Crystals of space group P4/mmm: volume per atom, formation energy and maximum zone-centre phonon frequency without LO shift

The following table gathers calculated volume per atom, formation energy and maximum zone-centre phonon frequency without LO shift for 6 crystals of space group P4/mmm. The calculations were performed in the unnamed code at the PBEsol level.

| crystal | volume per atom (Å³) | formation energy (eV/atom) | max. phonon at Γ, no LO shift (cm⁻¹) |
|---|---|---|---|
| Zr2TiAl | 19.297 | -0.1951 | 280 |
| Al6Cu3PtRu2 | 13.256 | -0.5381 | 409 |
| NaTlSn2I6 | 45.369 | -0.6861 | 122 |
| LiInO | 13.211 | -1.1517 | 368 |
| Ti2MnPbO6 | 11.505 | -2.2107 | 812 |
| Sr2TiFeO6 | 11.306 | -2.6734 | 709 |

- The extremes of formation energy are found in Zr2TiAl (-0.1951 eV/atom) and Sr2TiFeO6 (-2.6734 eV/atom).
- The volume per atom and the formation energy broadly rise together: where the one is larger, the other is usually higher as well.
- The tendency does not hold for NaTlSn2I6 and Zr2TiAl. Although the volume per atom of NaTlSn2I6 is larger (45.369 Å³ as against 19.297 Å³), its formation energy of -0.6861 eV/atom is lower than the -0.1951 eV/atom of Zr2TiAl.
- A mean formation energy of -2.0119 eV/atom is found for the 3 crystals that contain oxygen, and one of -0.4731 eV/atom for the remaining crystals.